**Band gap and effective hole mass for a set of crystals that contain arsenic**

The values in the table come from LDA calculations in GPAW 26.7.0 and give the band gap and effective hole mass of 6 crystals that contain arsenic. The calculations start from crystal structures relaxed with PBE. The mean atomic mass is given by the formula and is not a calculated result.

| crystal | mean atomic mass (u) | band gap (eV) | hole mass (mₑ) |
|---|---|---|---|
| Al2InAs2P (Imm2) | 58.3 | 0.9 | 0.17 |
| Al3SbAs2 (P3m1) | 58.8 | 0.4 | 0.21 |
| Al4As3P (Cc) | 45.5 | 1.4 | 0.24 |
| Al4GaAsP4 (Cm) | 37.6 | 1.4 | 0.29 |
| LiAsSe2 (Cc) | 60.0 | 0.6 | 0.82 |
| K4Na4SiGe3As8 (C2) | 54.7 | 0.6 | 1.34 |

In most cases, a crystal with a higher mean atomic mass has a smaller band gap. The tendency does not hold for Al2InAs2P and K4Na4SiGe3As8. With 58.3 u against 54.7 u, Al2InAs2P has the higher mean atomic mass, yet its band gap is larger: 0.9 eV against 0.6 eV. Averaged over the 3 crystals that contain phosphorus, the band gap is 1.2 eV, compared with 0.5 eV for the rest.